## Results for point defects in crystals that contain zirconium: maximum shift of a host atom and outward shift of the neighbours

The table below holds the maximum shift of a host atom and outward shift of the neighbours of 7 point defects in crystals that contain zirconium. All values were calculated with MACE-MPA-0 in MACE 0.3.16.

| crystal | crystal structure | defect | max. shift of a host atom (Å) | mean outward shift of neighbours (Å) |
|---|---|---|---|---|
| ZrRuP | P-62m | Zr vacancy, cell of 26 atoms | 0.3 | 0.0 |
| ZrS2 | – | S-on-Zr antisite, sheet, cell of 36 atoms | 0.2 | 0.0 |
| ZrSiC2 | P6_3mc | C vacancy (3-fold site), cell of 31 atoms | 0.5 | 0.4 |
| ZrHf | WC type | Hf-on-Zr antisite, cell of 36 atoms | 0.0 | 0.0 |
| ZrO2 | C2/m | O vacancy (site 2 of 4), cell of 35 atoms | 0.1 | 0.1 |
| ZrHf2TiO8 | Cmm2 | O vacancy (site 2 of 4), cell of 23 atoms | 0.3 | 0.3 |
| SrZrNb2O8 | C2 | O vacancy (site 3 of 4), cell of 23 atoms | 0.4 | 0.3 |

- The outward shift of the neighbours and the maximum shift of a host atom tend to increase together across the table.
- The tendency does not hold for the O vacancy in ZrO2 and the Zr vacancy in ZrRuP: the outward shift of the neighbours of the O vacancy in ZrO2 is larger (0.1 Å against 0.0 Å), but its maximum shift of a host atom, 0.1 Å, is smaller than that of the Zr vacancy in ZrRuP, 0.3 Å.
- At the extremes of maximum shift of a host atom stand the C vacancy in ZrSiC2 with 0.5 Å and the Hf-on-Zr antisite in ZrHf with 0.0 Å.